Listed here are density of states near the Fermi level and distance to the site's neighbours for 8 point defects in crystals that contain lanthanum. The values were obtained from calculations with r2SCAN in the unnamed plane-wave code.

| crystal | crystal structure | defect | DOS within 0.4 eV of the Fermi level (states/eV per atom) | mean distance to neighbours (Å) |
|---|---|---|---|---|
| La2BiO2 | I4/mmm | Sn-doped, cell of 25 atoms | 0.195 | 3.939 |
| La5Sn3 | P6_3/mcm | 8.33% Ga | 0.902 | 3.540 |
| LaSi2 | I4_1/amd | Sr-doped, cell of 30 atoms | 0.411 | 3.271 |
| La2Zn17 | R-3m | Hf-doped, cell of 38 atoms | 0.232 | 3.232 |
| La2SeS | P4/mmm | P-doped, cell of 32 atoms | 0.565 | 2.977 |
| La3GaO | Pm-3m | B-doped, cell of 40 atoms | 0.608 | 2.556 |
| LaIrGe3 | I4mm | As-doped, cell of 25 atoms | 0.297 | 2.407 |
| LaRhSi | P2_13 | Ge-doped, cell of 24 atoms | 0.414 | 2.406 |

The distance to the site's neighbours and the density of states near the Fermi level do not appear to be related in any clear way here. The distance to the site's neighbours is largest for Sn-doped La2BiO2 and smallest for Ge-doped LaRhSi, with values of 3.939 Å and 2.406 Å respectively.